### Density and mean nearest-neighbour distance of crystals that contain tin from calculation

Calculations with PBEsol in VASP supplied the density and mean nearest-neighbour distance shown here for 9 crystals that contain tin. Mean atomic mass is not a calculated result but follows from the chemical formula.

```
crystal	structure	density (g/cm³)	mean nearest-neighbour distance (Å)	mean atomic mass (u)
ZnSn3Te4	P4/mmm	6.7	2.98	116
MnSnO3	R32	6.2	2.07	44
Si4Ge9Sn3	P3m1	4.8	2.46	70
ZrSnPb2O6	P4mm	8.5	2.14	72
ScInSnSe4	I-4m2	5.6	2.73	85
MgSn3O4	P2_1/m	6.0	2.11	56
GeSnPb4C4	Imm2	8.8	2.32	107
MgSn2PbTe4	Imma	6.6	3.08	122
SiGe3Sn2N8	R-3m	6.5	1.97	43
```

Sorting by mean nearest-neighbour distance shows a tendency: the larger the mean nearest-neighbour distance, the higher the mean atomic mass, with some departures. Consider Si4Ge9Sn3 and ZrSnPb2O6. Although the mean nearest-neighbour distance of Si4Ge9Sn3 is larger (2.46 Å against 2.14 Å), its mean atomic mass is lower: 70 u against 72 u.